### Lattice parameter c and Young's modulus across crystals of space group Pmn2_1 that contain nitrogen

Let me start with what is in the table: 10 crystals of space group Pmn2_1 that contain nitrogen and their lattice parameter c and Young's modulus, each value from a MACE calculation with MACE-MPA-0.

```
crystal  c (Å)  Young's modulus (GPa)
Ga2PN     5.81                     91
AlGaPN    5.74                    111
ScInN2    5.00                    116
ZrRuN     5.01                    130
Al2PN     5.54                    130
ZrVN      4.94                    166
ZrHfN     5.25                    222
HfTiN     5.06                    246
HfTaN     5.43                    253
ZrHfCN    5.56                    370
```

There is no obvious connection in this table between the Young's modulus of a crystal and its lattice parameter c. Nothing in the table has a lattice parameter c above that of Ga2PN, 5.81 Å, or below that of ZrVN, 4.94 Å. The 3 crystals that contain phosphorus have a mean lattice parameter c of 5.70 Å, and the rest a mean of 5.18 Å.